Crystals of space group P3m1: minimum direct gap and lattice parameter a

The table below lists the minimum direct gap and lattice parameter a of 13 crystals of space group P3m1, all calculated at the LDA level with Quantum ESPRESSO.

| crystal | minimum direct gap (eV) | a (Å) |
|---|---|---|
| La5YO9 | 3.72 | 3.85 |
| La5ScO9 | 3.21 | 3.83 |
| Mg6SeS5 | 2.68 | 4.00 |
| ScGaInN3 | 1.85 | 3.14 |
| MgSiN2 | 1.84 | 3.06 |
| Al4GaInN6 | 1.55 | 3.16 |
| Mo2SeS3 | 1.41 | 3.15 |
| Zn2CdS3 | 1.37 | 3.84 |
| YScAlN3 | 1.33 | 3.15 |
| MgZn2O3 | 1.31 | 3.19 |
| GaBSbP | 0.88 | 3.71 |
| HgPbSeS | 0.71 | 4.15 |
| HfSi2C3 | 0.46 | 3.20 |

One looks in vain here for a systematic link between the minimum direct gap and the lattice parameter a. Averaged over the 3 crystals that contain oxygen, the minimum direct gap is 2.75 eV, compared with 1.41 eV for the others.